The following table gathers the minimum direct gap, ionisation energy and electron affinity of 16 films with (001) faces. All values come from calculations with r2SCAN, carried out in the unnamed code.

| crystal | crystal structure | film | minimum direct gap (eV) | ionisation energy (eV) | electron affinity (eV) |
|---|---|---|---|---|---|
| LaAs2(001) | P2_1/c | 20.3 Å | 0.6 | 3.653 | 3.296 |
| LaRhO3(001) | Pnma | 10.9 Å | 0.6 | 4.419 | 3.971 |
| Si(001) | Ia-3 | 10.0 Å, H-capped | 0.7 | 4.436 | 3.800 |
| CuAgCl2(001) | – | 11 Å, Cu at the surface | 1.3 | 5.365 | 4.502 |
| Ge(001) | diamond | 8.5 Å, H-capped | 1.6 | 4.940 | 3.327 |
| CdO(001) | rock salt | 9.4 Å | 1.7 | 4.985 | 4.691 |
| InSb(001) | Pa-3 | 4.0 Å | 1.7 | 5.294 | 3.703 |
| PbS(001) | rock salt | 11.8 Å | 1.8 | 4.644 | 2.882 |
| Ga2O3(001) | C2/m | 5.6 Å | 2.1 | 7.059 | 5.011 |
| TiO2(001) | Pnma | 4.5 Å | 2.6 | 6.690 | 4.066 |
| Li2O(001) | Pnma | 14.6 Å | 3.1 | 3.988 | 0.859 |
| TaGaO4(001) | P2/c | 5.0 Å | 3.5 | 7.313 | 3.889 |
| ThGeO4(001) | I4_1/a | 11.5 Å | 4.5 | 7.030 | 2.513 |
| HfO2(001) | rutile | 9.7 Å | 4.6 | 6.270 | 1.734 |
| MgH2(001) | rutile | 18.0 Å | 4.7 | 5.690 | 1.636 |
| Rb3B3H8F4(001) | – | 10 Å, F at the surface | 6.1 | 6.576 | 0.602 |

Of the crystals in the table, TaGaO4(001) has the highest ionisation energy, 7.313 eV, and LaAs2(001) the lowest, 3.653 eV. On the whole, crystals with a larger minimum direct gap also tend to have a higher ionisation energy, although the trend is not without exceptions. Li2O(001) is one case that doesn't fit. Its minimum direct gap of 3.1 eV is larger than the 1.3 eV of CuAgCl2(001). Its ionisation energy of 3.988 eV is lower than the 5.365 eV of CuAgCl2(001).